Point defects in crystals that contain selenium: outward shift of the neighbours and density of states near the Fermi level

All values in the table were calculated with rVV10 using the unnamed plane-wave code. They cover the outward shift of the neighbours and density of states near the Fermi level of 11 point defects in crystals that contain selenium.

\begin{tabular}{lrrrr}
\hline
crystal & crystal structure & defect & mean outward shift of neighbours (Å) & DOS within 0.4 eV of the Fermi level (states/eV per atom) \\
\hline
Zr3TiTe7Se & P3m1 & Ti-on-Te antisite (site 6 of 7), cell of 36 atoms & -0.08 & 0.7 \\
PdSe2 & Pa-3 & Se-on-Pd antisite, cell of 24 atoms & 0.15 & 0.6 \\
TiMnSe3 & Cm & Ti vacancy, cell of 29 atoms & 0.03 & 0.5 \\
SnPbTeSe2 & R3m & Pb-on-Sn antisite, cell of 35 atoms & 0.13 & 0.5 \\
TaWSe2S2 & P3m1 & W-on-Se antisite (next to 3 W), cell of 24 atoms & -0.15 & 0.5 \\
Mo4Te5Se3 & Pm & Mo-on-Se antisite (site 1 of 3), cell of 24 atoms & -0.01 & 0.4 \\
Hf5Te3Se7 & P3m1 & Te vacancy (site 3 of 3), cell of 44 atoms & 0.29 & 0.3 \\
Pt5Te2Se8 & P3m1 & Pt-on-Te antisite (site 1 of 2), cell of 45 atoms & -0.12 & 0.3 \\
PdPt5Se12 & C2/m & Pt vacancy (site 2 of 3), cell of 35 atoms & -0.14 & 0.3 \\
MoSnSe2S2 & P3m1 & Se-on-Sn antisite (next to 6 Se), cell of 36 atoms & 0.05 & 0.2 \\
Pt5Se8S2 & Cm & Pt-on-Se antisite (site 8 of 8), cell of 30 atoms & -0.04 & 0.2 \\
\hline
\end{tabular}

The outward shift of the neighbours does not follow the density of states near the Fermi level in any clear way. The 3 crystals that contain platinum have a mean outward shift of the neighbours of -0.10 Å. For the others, the mean is 0.05 Å. In the table, the W-on-Se antisite in TaWSe2S2 has the smallest outward shift of the neighbours, -0.15 Å, and the Te vacancy in Hf5Te3Se7 the largest, 0.29 Å.